All values below are calculated results, not measurements: minimum direct gap, electronic permittivity and volume per atom of 10 crystals of space group C2/m, obtained with r2SCAN using the unnamed code.

| crystal | minimum direct gap (eV) | electronic relative permittivity | volume per atom (Å³) |
|---|---|---|---|
| MgSb2O6 | 2.125 | 3.71 | 12.33 |
| Y2InCu3O6 | 2.180 | 4.77 | 14.81 |
| Ba2TaBiO6 | 2.895 | 5.14 | 15.77 |
| Mg2GeSnO6 | 3.202 | 3.73 | 9.99 |
| MgAs2O6 | 3.548 | 3.18 | 12.32 |
| LuNbO4 | 4.042 | 4.05 | 14.78 |
| NbAlO4 | 4.267 | 3.90 | 11.76 |
| MgTa2O6 | 5.032 | 3.86 | 12.36 |
| ThZr2O6 | 5.207 | 4.17 | 14.71 |
| MgP2O6 | 6.128 | 2.66 | 11.23 |

The electronic permittivity of Ba2TaBiO6 is the highest in the set (5.14), and that of MgP2O6 is the lowest (2.66). In most cases, the crystal with the higher electronic permittivity also has the larger volume per atom. Mg2GeSnO6 goes against this: its electronic permittivity is higher than that of MgAs2O6 (3.73 against 3.18), yet its volume per atom is smaller (9.99 Å³ against 12.32 Å³). The substitution series MgP2O6 2.66, MgAs2O6 3.18, MgSb2O6 3.71 shows electronic permittivity rising with every step down the group.